The change in volume per atom and distance to the site's neighbours of point defects in crystals that contain selenium

Here we collect calculated values of the change in volume per atom and distance to the site's neighbours for 8 point defects in crystals that contain selenium. Every value comes from r2SCAN calculations run in VASP.

\begin{tabular}{lrrrr}
\hline
crystal & crystal structure & defect & change in volume (\%) & mean distance to neighbours (Å) \\
\hline
LiYSe2 & R-3m & 25\% Zr & -3.285 & 2.762 \\
Cd3TeSe2 & P3m1 & As-doped, cell of 24 atoms & -2.100 & 2.601 \\
LaY3Se4 & Pm-3m & Lu-doped, cell of 32 atoms & -1.669 & 2.796 \\
PtSnSe4 & Imma & Fe-doped, cell of 24 atoms & -1.333 & 2.469 \\
MgPbSe2 & R-3m & Ag-doped, cell of 28 atoms & -0.228 & 2.866 \\
Mg2TeSe & Pmn2\_1 & Sb-doped, cell of 32 atoms & 0.000 & 2.807 \\
AlCuSe2 & I-42d & Cl-doped, cell of 32 atoms & 1.373 & 3.016 \\
Mg2SeS & P3m1 & As-doped, cell of 32 atoms & 1.419 & 2.600 \\
\hline
\end{tabular}

For the change in volume per atom, the extremes are As-doped Mg2SeS (1.419 %) and LiYSe2 with 25% Zr (-3.285 %), the former being the largest and the latter the smallest. Across the table, the change in volume per atom does not follow the distance to the site's neighbours in any clear way.

Averaged over the 3 crystals that contain magnesium, the change in volume per atom is 0.397 %. For the remaining crystals it is -1.403 %. Compare As-doped Cd3TeSe2 and As-doped Mg2SeS: their distances to the site's neighbours are almost equal, at 2.601 Å and 2.600 Å, whereas their changes in volume per atom differ markedly, at -2.100 % and 1.419 %.